We calculated the net spin moments per atom of 9 crystals that contain cobalt with LDA, using FLEUR. The table collects the results. Before these calculations, the structures had been relaxed with PBE. Unlike the other columns, the mean atomic mass is taken from the formula alone.

```
crystal        structure  net moment per atom (μB)  mean atomic mass (u)
MnFe2Co3            Cmmm                     2.247                  57.2
Fe3Co2Rh            Pmma                     2.150                  64.7
Co2Rh               Immm                     1.261                  73.6
FeCoNi2Pd2Pt2       Pmmm                     0.992                 104.4
CoPdGe              P3m1                     0.258                  79.3
Ta4Co2WMo         P4/nmm                     0.203                 140.2
ZrTiCoSi2          I-4m2                     0.000                  50.8
TiCo4Mo            F-43m                     0.000                  63.3
FeCo2SnC          P4/mmm                     0.000                  60.9
```

No clear link between the mean atomic mass and the net spin moment per atom shows up in these rows.